Calculated density and mean nearest-neighbour distance of crystals of space group P-3m1

The table collects the calculated density and mean nearest-neighbour distance of 13 crystals of space group P-3m1, obtained with PET-OMAD-S as implemented in UPET. It should be kept in mind that the mean atomic mass follows from the formula and is not a calculated result.

```
crystal	density (g/cm³)	mean nearest-neighbour distance (Å)	mean atomic mass (u)
Ba3CaRu2O9	6.5	2.14	53
MgSc2C2	3.5	2.34	28
CaAl2Ge2	3.8	2.63	48
Cs2PtGe2	4.6	2.80	121
RuMo	11.4	2.67	99
ZrTa	11.4	2.97	136
GaAl3As4	5.1	2.62	56
Ba3Nb2ZnO9	6.6	2.16	54
In3Pt2	12.3	2.72	147
MgAl2C2	3.0	2.10	20
Sn3SeS2	5.6	2.90	83
BaSi2	4.4	2.70	64
In3AsP2	6.3	2.74	80
```

In most cases, the mean nearest-neighbour distance is larger where the mean atomic mass is higher. One deviation is seen for In3Pt2 compared with Sn3SeS2: the mean atomic mass is higher for In3Pt2 (147 u) than for Sn3SeS2 (83 u), whereas the mean nearest-neighbour distance of In3Pt2 (2.72 Å) is smaller than that of Sn3SeS2 (2.90 Å).

Likewise, the mean atomic mass of Ba3CaRu2O9 is higher than that of MgSc2C2 (53 u compared with 28 u), whereas its mean nearest-neighbour distance is smaller (2.14 Å against 2.34 Å). Values of the mean nearest-neighbour distance range from 2.10 Å for MgAl2C2 to 2.97 Å for ZrTa.